Crystals that contain nitrogen: elastic constant C44, mean nearest-neighbour distance and maximum zone-centre phonon frequency without LO shift

The table below lists elastic constant C44, mean nearest-neighbour distance and maximum zone-centre phonon frequency without LO shift for 10 crystals that contain nitrogen, all calculated with PET-MAD-S 1.6 in UPET.

| crystal | structure | C44 (GPa) | mean nearest-neighbour distance (Å) | max. phonon at Γ, no LO shift (cm⁻¹) |
|---|---|---|---|---|
| AlGa4BN6 | P3m1 | 97.5 | 1.832 | 1122 |
| Ni2NF | P-4m2 | 36.0 | 1.870 | 844 |
| Sc3AlGa2N6 | P3m1 | 58.5 | 1.976 | 745 |
| VAlN | P4/nmm | 29.4 | 1.982 | 576 |
| Sn3N4 | I-43d | 77.0 | 2.055 | 718 |
| TiTaNb2N4 | R3m | 156.2 | 2.152 | 577 |
| Nb2VCN2 | P3m1 | 164.3 | 2.174 | 713 |
| Zr7C3N4 | R-3m | 167.1 | 2.297 | 590 |
| Zr4Al2CN | P-3m1 | 101.6 | 2.460 | 586 |
| BaSnNCl | R3m | 10.8 | 2.694 | 444 |

Of the crystals listed, Zr7C3N4 has the highest elastic constant C44, 167.1 GPa, and BaSnNCl the lowest, 10.8 GPa. Sorting the table by mean nearest-neighbour distance does not bring the elastic constants C44 into any clear order. A mean elastic constant C44 of 144.3 GPa holds for the 3 crystals that contain carbon. For the remaining crystals it is 66.5 GPa.